Table of densities of states near the Fermi level for crystals that contain magnesium

The table lists the densities of states near the Fermi level of 8 crystals that contain magnesium, as calculated with PBE in FLEUR MaX-R8.1. The geometries were taken from an earlier relaxation with r2SCAN. The mean atomic mass listed in the table is obtained from the formula alone.

```
crystal,structure,DOS within 0.2 eV of the Fermi level (states/eV per atom),mean atomic mass (u)
Mg2AlTl,F-43m,0.420,70
Mg3PtTe2Se2,Pmmm,0.341,85
Mg3SnTe2Se2,Pmmm,0.066,76
MgZnHg2O4,Pmmm,0.154,69
MgZn2,cubic Laves,0.231,52
MgAl2,Cmcm,0.407,26
MgZn3Bi2S,P4/mmm,0.386,96
Mg2InTl,F-43m,0.400,92
```

The density of states near the Fermi level ranges from 0.066 states/eV per atom for Mg3SnTe2Se2 to 0.420 states/eV per atom for Mg2AlTl. Within this set, the density of states near the Fermi level gives no clear indication of the mean atomic mass. MgAl2 and Mg2InTl are nearly alike in density of states near the Fermi level (0.407 states/eV per atom and 0.400 states/eV per atom) yet differ clearly in mean atomic mass (26 u and 92 u).